Table of longitudinal speed of sound, transverse speed of sound and density for crystals of two elements

Listed here are longitudinal speed of sound, transverse speed of sound and density for 13 crystals of two elements. They were obtained from calculations with MACE at the MACE-MPA-0 level.

| crystal | structure | longitudinal speed of sound (km/s) | transverse speed of sound (km/s) | density (g/cm³) |
|---|---|---|---|---|
| PtBi | NiAs type | 3.11 | 1.38 | 14.2 |
| LuAg | CsCl type | 3.49 | 1.92 | 10.3 |
| EuSe | rock salt | 3.55 | 2.11 | 6.7 |
| Rh2Bi | antifluorite | 3.72 | 1.34 | 11.6 |
| Co3Te4 | Fd-3m | 4.38 | 2.36 | 7.7 |
| Ge4Sn | R3m | 4.38 | 2.36 | 5.3 |
| AlSb | wurtzite | 4.51 | 2.43 | 4.1 |
| MoSb | CsCl type | 5.30 | 2.89 | 10.0 |
| MnFe2 | C2/m | 5.35 | 3.22 | 8.7 |
| FeGe2 | P4/mmm | 5.38 | 2.88 | 7.7 |
| TiZn2 | cubic Laves | 5.58 | 3.08 | 6.6 |
| Si7Ge3 | R3m | 6.69 | 3.80 | 3.2 |
| Si13Ge | R3m | 7.70 | 4.38 | 2.5 |

The highest density in the table belongs to PtBi (14.2 g/cm³), the lowest to Si13Ge (2.5 g/cm³). A higher density mostly goes with a lower longitudinal speed of sound in this set. The tendency does not hold for MoSb compared with EuSe. With a higher density (10.0 g/cm³, against 6.7 g/cm³ for EuSe), MoSb has a higher longitudinal speed of sound, 5.30 km/s against 3.55 km/s. The same inconsistency appears for MnFe2 relative to Ge4Sn. MnFe2 has the higher density (8.7 g/cm³ vs. 5.3 g/cm³), whereas its longitudinal speed of sound is higher (5.35 km/s vs. 4.38 km/s). A similar density does not imply a similar longitudinal speed of sound: EuSe and TiZn2 have densities of 6.7 g/cm³ and 6.6 g/cm³, but longitudinal speeds of sound of 3.55 km/s and 5.58 km/s. The 4 crystals that contain germanium have a mean density of 4.7 g/cm³. For the others the mean is 8.9 g/cm³.